### Minimum direct gaps computed for crystals that contain phosphorus

This table lists the minimum direct gaps of 9 crystals that contain phosphorus, calculated with HSEsol in VASP. Before the present calculations, each structure was relaxed with LDA. The mean atomic mass is not a calculated result. It follows directly from the chemical formula.

| crystal | structure | minimum direct gap (eV) | mean atomic mass (u) |
|---|---|---|---|
| In4As3P | P-43m | 0.8 | 89.38 |
| Ga2AsP | P3m1 | 1.9 | 61.34 |
| Ga3SbAsP | Imm2 | 1.2 | 72.80 |
| In4Sb3P | P-43m | 0.5 | 106.94 |
| In2AsP | P3m1 | 0.8 | 83.88 |
| Al2AsP | P3m1 | 2.8 | 39.96 |
| BP | wurtzite | 3.6 | 20.89 |
| GaInAsP | P3m1 | 1.2 | 72.61 |
| GaPO4 | P3_121 | 6.8 | 27.45 |

As a tendency, the minimum direct gap is smaller for crystals whose mean atomic mass is higher. The tendency does not hold for GaPO4 and BP. Although the mean atomic mass of GaPO4 is higher (27.45 u compared with 20.89 u), its minimum direct gap, 6.8 eV, is larger than that of BP, 3.6 eV. For the 4 crystals that contain indium, the minimum direct gap averages 0.8 eV. The other crystals average 3.3 eV.